# The band gaps of crystals that contain zinc from calculation

The table lists the band gaps of 17 crystals that contain zinc, calculated with HSE03 in the unnamed plane-wave code. All structures were first relaxed with r2SCAN and then used for these calculations. The mean atomic mass requires no calculation, since the formula alone fixes it.

| crystal | structure | band gap (eV) | mean atomic mass (u) |
|---|---|---|---|
| ZnAu3 | Cmmm | 0.00 | 164 |
| Zn2Pb3Te4Se | C2/m | 0.66 | 134 |
| Zn2CuPd | P4/mmm | 0.00 | 75 |
| Mg2ZnCdSe4 | P4/mmm | 0.00 | 68 |
| SrZn2AsP | P4mm | 0.79 | 65 |
| MgZn2Cu | P4/mmm | 0.00 | 55 |
| ScZn3InO6 | R3m | 2.81 | 41 |
| Zn3AlInO6 | R3m | 2.87 | 39 |
| Mg2ZnCdO4 | P4/mmm | 1.61 | 36 |
| Mg4ZnCd2O7 | Cm | 2.52 | 36 |
| Zn3Al2SnO8 | Cm | 3.35 | 35 |
| CaZnO2 | R3m | 3.76 | 34 |
| Ti2ZnGeO6 | R3 | 2.22 | 33 |
| Mg4Zn2CdO7 | C2/m | 3.02 | 32 |
| ZnCdC2N4 | R-3m | 3.28 | 32 |
| ZnCdC2N4 | P-3m1 | 3.28 | 32 |
| Mg3ZnO4 | Pmmm | 4.63 | 25 |

The band gap broadly decreases as the mean atomic mass increases across the table. Compared with Ti2ZnGeO6, Zn3AlInO6 has a higher mean atomic mass (39 u against 33 u) but a larger band gap (2.87 eV against 2.22 eV), contrary to the trend.

Comparing Zn3Al2SnO8 with Mg4Zn2CdO7 gives a further deviation, since Zn3Al2SnO8 combines the higher mean atomic mass (35 u, against 32 u for Mg4Zn2CdO7) with the larger band gap (3.35 eV, against 3.02 eV). Averaged over the 9 crystals that contain oxygen, the band gap is 2.98 eV, against 1.00 eV for the rest. Whether every crystal listed here can actually be made is not settled by such calculations, and some are known only on paper.